The table below holds the net spin moment per atom and volume per atom of 14 crystals that contain iridium, obtained from PBEsol calculations performed in the unnamed code.

\begin{tabular}{lrrr}
\hline
crystal & structure & net moment per atom (μB) & volume per atom (Å³) \\
\hline
InFe3Ir4 & Pmmm & 1.5 & 14.062 \\
Fe6Ni3IrRu2 & Cmmm & 1.3 & 11.623 \\
Co6PdIr & Pmm2 & 1.3 & 11.607 \\
Co12PdIr3 & P-6m2 & 1.2 & 11.593 \\
Co3Ir & P-6m2 & 1.2 & 11.596 \\
Mn2Ni3Ir3 & P4mm & 0.8 & 12.194 \\
La2Mn3Ir3Ge4 & P2/m & 0.6 & 16.811 \\
Mn3Co2IrGe6 & Cmmm & 0.4 & 14.546 \\
Co3CuAg2Ir6 & Pm & 0.4 & 13.363 \\
CoIrW & Imma & 0.3 & 13.424 \\
Ti2Co3Pt2Ir & C2/m & 0.3 & 13.022 \\
Na2IrO3 & C2/m & 0.2 & 11.252 \\
NiIr4 & R-3m & 0.0 & 13.429 \\
Mn2PdIr & C2/m & 0.0 & 13.420 \\
\hline
\end{tabular}

The volume per atom and the net spin moment per atom show no clear relation in this table. These results say nothing about the synthesis of the crystals, and several of them exist only as computed structures.